## Table of mean nearest-neighbour distance, band gap and formation energy for crystals of space group P4mm

I ran SCAN calculations in VASP for 8 crystals of space group P4mm and collected their mean nearest-neighbour distance, band gap and formation energy in the table below.

\begin{tabular}{lrrr}
\hline
crystal & mean nearest-neighbour distance (Å) & band gap (eV) & formation energy (eV/atom) \\
\hline
BaTiS3 & 2.54 & 0.0 & -1.899 \\
BaPd2GeP & 2.70 & 0.0 & -0.766 \\
CaZrPb2O6 & 2.15 & 1.2 & -2.282 \\
CaHfPb2O6 & 2.14 & 1.3 & -2.318 \\
CaTaNO2 & 2.01 & 2.6 & -2.610 \\
KNbO3 & 2.11 & 1.9 & -2.727 \\
TaWSi2Ge2 & 2.65 & 0.0 & -0.172 \\
CaTiPb2O6 & 2.07 & 0.8 & -2.218 \\
\hline
\end{tabular}

The band gap goes up step by step in CaTiPb2O6 0.8 eV, CaZrPb2O6 1.2 eV, CaHfPb2O6 1.3 eV, as one element is exchanged for the element below it in the same group. I see a tendency for the band gap to run against the formation energy: where the formation energy is higher, the band gap is mostly smaller. I find that CaTaNO2 and KNbO3 break the tendency. CaTaNO2 has the higher formation energy (-2.610 eV/atom to -2.727 eV/atom), while its band gap, 2.6 eV, is larger than that of KNbO3, 1.9 eV.